### Computed mean nearest-neighbour distance, density and band gap of selected crystals of space group Pm that contain tellurium

Using PBEsol as implemented in VASP, the mean nearest-neighbour distance, density and band gap of 8 crystals of space group Pm that contain tellurium were calculated. The results are shown below.

| crystal | mean nearest-neighbour distance (Å) | density (g/cm³) | band gap (eV) |
|---|---|---|---|
| Mg3Zn3TeSe3S2 | 2.433 | 4.02 | 1.100 |
| MgZn3Te4 | 2.646 | 5.18 | 1.256 |
| MgCd3Te4 | 2.799 | 5.32 | 1.028 |
| Sn2TeSeS2 | 2.670 | 5.44 | 0.000 |
| Mg2Hg2TeSe3 | 2.635 | 5.83 | 0.158 |
| MgHg3Te4 | 2.806 | 6.87 | 0.000 |
| GePbTe2 | 2.894 | 7.20 | 0.577 |
| Bi5As3Te6 | 2.905 | 7.86 | 0.000 |

Crystals with a larger band gap mostly have a lower density. GePbTe2 goes against this trend. Its band gap is larger than that of Sn2TeSeS2, 0.577 eV against 0.000 eV. Yet its density is higher, 7.20 g/cm³ against 5.44 g/cm³. The calculations say nothing about whether all of these crystals can be made. A number of them are known only in theory.